## Band gap, formation energy and mean nearest-neighbour distance for a set of crystals that contain mercury

The table below gives the band gap, formation energy and mean nearest-neighbour distance of 20 crystals that contain mercury, calculated with HSE06 in the unnamed plane-wave code.

| crystal | band gap (eV) | formation energy (eV/atom) | mean nearest-neighbour distance (Å) |
|---|---|---|---|
| Hg2C (antifluorite) | 0.0 | 1.66 | 2.5902 |
| HgZnTe2 (I-42d) | 1.0 | -0.45 | 2.7090 |
| Ag2HgGeSe2S2 (Fmm2) | 0.8 | -0.30 | 2.3996 |
| AlHg2 (I4/mmm) | 0.0 | 0.14 | 3.0028 |
| AlCu5Hg2 (I4/mmm) | 0.0 | -0.04 | 2.5995 |
| Mg2CdHgTe4 (P3m1) | 1.3 | -0.74 | 2.8169 |
| CdHg2Se2S (Cmc2_1) | 0.6 | -0.45 | 2.5955 |
| HgS (rock salt) | 0.0 | -0.02 | 2.7541 |
| MgHg3Te4 (P-43m) | 0.7 | -0.46 | 2.8180 |
| HgPbS2 (P-4m2) | 1.2 | -0.27 | 2.6528 |
| HgZnTe2 (P3m1) | 0.8 | -0.43 | 2.7142 |
| Li2HgSiSe4 (Aem2) | 2.7 | -0.83 | 2.3829 |
| ZnCd3Hg2O6 (Cm) | 1.5 | -0.83 | 2.1043 |
| Cd3Hg2SeS4 (I-4m2) | 1.0 | -0.58 | 2.5674 |
| Mg4Cd5HgTe10 (C222) | 1.9 | -0.74 | 2.8154 |
| HgCdTe2 (P3m1) | 0.6 | -0.44 | 2.8409 |
| Li2HgSiSe4 (Ama2) | 2.0 | -0.83 | 2.3826 |
| HgCdSe2 (Cm) | 0.6 | -0.54 | 2.6640 |
| HgPb3S4 (P-43m) | 0.7 | -0.30 | 2.6957 |
| Cu2HgSiTe4 (I-42m) | 0.9 | -0.24 | 2.5911 |

The band gap and the formation energy tend to move in opposite directions: crystals with a larger band gap mostly show a lower formation energy. This does not hold for HgPbS2 and HgCdSe2. The band gap of HgPbS2 is larger, at 1.2 eV against 0.6 eV, but its formation energy is higher, at -0.27 eV/atom against -0.54 eV/atom.

Calculations of this kind do not show whether all of these crystals can actually be made, and some of them exist only on paper.